**Comparing lattice thermal conductivity at 300 K, density, Poisson's ratio and lattice parameter a across crystals of space group P6_3mc**

Here, 10 crystals of space group P6_3mc are listed with their lattice thermal conductivity at 300 K, density, Poisson's ratio and lattice parameter a. Each value was computed with PBEsol in VASP.

```
crystal  lattice thermal conductivity at 300 K (W/(m K))  density (g/cm³)  Poisson's ratio   a (Å)
KSnSb                                               1.89              4.3           0.2565  4.3773
RbSnAs                                              1.97              4.7           0.2478  4.1506
ZnHgS2                                              2.12              6.2           0.3502  3.9494
KSnAs                                               2.67              4.2           0.2450  4.1028
LiMgSb                                              2.98              3.6           0.2881  4.6489
CaAlAsO                                             7.67              3.6           0.2516  3.8854
CdS                                                11.64              4.8           0.3700  4.1273
MgS                                                23.21              2.1           0.3591  4.0075
ZnBeS2                                             28.04              3.4           0.2774  3.5989
ZnS                                                34.53              4.2           0.3097  3.7865
```

The table spans values of the lattice thermal conductivity at 300 K from 1.89 W/(m K) to 34.53 W/(m K). The top value is found for ZnS. The bottom value is found for KSnSb. When the lattice parameter a is larger, the lattice thermal conductivity at 300 K is usually lower. One exception can be seen when CdS is compared with ZnHgS2. CdS has the larger lattice parameter a, 4.1273 Å against 3.9494 Å. But its lattice thermal conductivity at 300 K is higher, 11.64 W/(m K) against 2.12 W/(m K). Of the crystals in the table, 5 contain sulfur. Their mean lattice thermal conductivity at 300 K is 19.91 W/(m K). The mean lattice thermal conductivity at 300 K of all others is 3.44 W/(m K).